Listed are 11 films with (100) faces together with their band gap, ionisation energy and electron affinity. The values were calculated in CP2K with LDA. All structures used here were previously relaxed with PBEsol.

```
crystal         crystal structure                              film  band gap (eV)  ionisation energy (eV)  electron affinity (eV)
NaN3(100)                    C2/m                            11.8 Å            4.0                    5.78                     1.8
Sc2AlN3(100)               Cmc2_1                            10.6 Å            0.9                    3.04                     2.1
Na3VO4(100)                 I-42m                            10.0 Å            2.5                    5.41                     2.9
SiGe4(100)                   C2/m                  11.5 Å, H-capped            0.9                    4.42                     3.5
Sc3AlN4(100)               I4/mmm                            11.0 Å            0.3                    4.00                     3.7
Si3SnH(100)                     –  13 Å, H-capped, H at the surface            0.9                    4.65                     3.7
MgSiO3(100)                  C2/m                            20.7 Å            3.0                    6.86                     3.8
GaAlN2(100)                Pmn2_1                             6.3 Å            2.3                    6.16                     3.8
ZrO2(100)                  Pca2_1                             5.3 Å            3.6                    7.75                     4.1
Ag5Br2Cl3(100)               Immm                             3.9 Å            2.2                    6.51                     4.4
Al4GaP5(100)                 Imm2                             7.7 Å            1.3                    5.82                     4.5
```

Among the crystals listed, Al4GaP5(100) has the largest electron affinity, at 4.5 eV, and NaN3(100) the smallest, at 1.8 eV. Taken as a whole, the data suggest that a higher ionisation energy is usually accompanied by a larger electron affinity.

One departure from this pattern concerns NaN3(100) and Sc3AlN4(100). The ionisation energy of NaN3(100) is higher (5.78 eV against 4.00 eV), while its electron affinity is smaller (1.8 eV against 3.7 eV). The same departure is seen for MgSiO3(100) relative to Al4GaP5(100): with 6.86 eV against 5.82 eV, MgSiO3(100) has the higher ionisation energy, and yet its electron affinity (3.8 eV) is smaller than that of Al4GaP5(100) (4.5 eV). A mean electron affinity of 2.9 eV is found for the 4 entries that contain nitrogen, compared with 3.8 eV for the rest of the table.